## Elastic constant C13, formation energy, Debye temperature and elastic constant C33 of crystals of space group P-62m

We calculate the elastic constant C13, formation energy, Debye temperature and elastic constant C33 of 15 crystals of space group P-62m. We use MACE-MPA-0 and run the calculations in MACE 0.3.16. The table below shows the results.

```
crystal      C13 (GPa)  formation energy (eV/atom)  elastic Debye temperature (K)  C33 (GPa)
Hf3Sb2S3         40.34                      -0.971                         246.77        101
LaInPt           69.65                      -1.002                         211.01        103
InAg5            47.60                      -0.042                         191.68        114
Al2Pd            94.61                      -0.618                         364.94        120
LaRhSb           72.30                      -0.971                         216.88        130
Ni6Sn2B         120.84                      -0.172                         301.62        167
Ti3Co3Si2Pb     135.19                      -0.476                         336.35        198
Ga2Ni6B         143.38                      -0.323                         430.83        203
Ni6Si2Ge        154.55                      -0.456                         462.06        209
TiVGe           116.88                      -0.379                         446.72        226
Ti3Co3SiGe2     162.74                      -0.676                         454.88        237
VFeB            155.87                      -0.558                         681.13        277
CoMoGe          188.19                      -0.143                         385.89        282
ZrTi5O6         130.72                      -2.511                         508.63        317
TaW2N3          290.82                      -0.506                         509.20        814
```

We find no clear link between the elastic constant C13 and the formation energy in these crystals. At the top of the formation energy scale stands InAg5, with -0.042 eV/atom. At the bottom stands ZrTi5O6, with -2.511 eV/atom.